### Crystals of three elements and their calculated mean nearest-neighbour distance, band gap and density

The table below lists the mean nearest-neighbour distance, band gap and density of 9 crystals of three elements, calculated with PBE+D3(BJ) in CP2K. The mean atomic mass requires no calculation. It is obtained from the formula of each crystal.

```
crystal   structure  mean nearest-neighbour distance (Å)  band gap (eV)  density (g/cm³)  mean atomic mass (u)
CuAuSn2        Pnnm                                 2.69            0.0            9.823                124.48
Cu2AgN       P4/mmm                                 1.96            0.2            6.677                 62.24
B4Sb3As        Amm2                                 2.18            0.8            5.914                 60.43
Ga2InSb3       Imm2                                 2.69            0.0            5.512                103.26
Ga3As2P        P3m1                                 2.41            0.7            4.873                 65.00
Mg4CuO5        I4/m                                 2.11            0.0            4.154                 24.08
GaAl3N4       P-4m2                                 1.90            3.3            4.002                 25.84
Al3BN4           Cm                                 1.73            4.0            3.314                 18.47
Ca2LiIn     Heusler                                 3.30            0.0            3.038                 50.48
```

Separating the 3 crystals that contain nitrogen from the remainder gives mean values of the band gap of 2.5 eV and 0.2 eV, respectively. As a general tendency, rather than a rule, the crystals with a larger mean nearest-neighbour distance are those with a smaller band gap. Compared with Cu2AgN, B4Sb3As has the larger mean nearest-neighbour distance (2.18 Å against 1.96 Å) and nevertheless the larger band gap (0.8 eV against 0.2 eV), contrary to the tendency.

It is generally the case that PBE+D3(BJ) yields band gaps smaller than those obtained by measurement.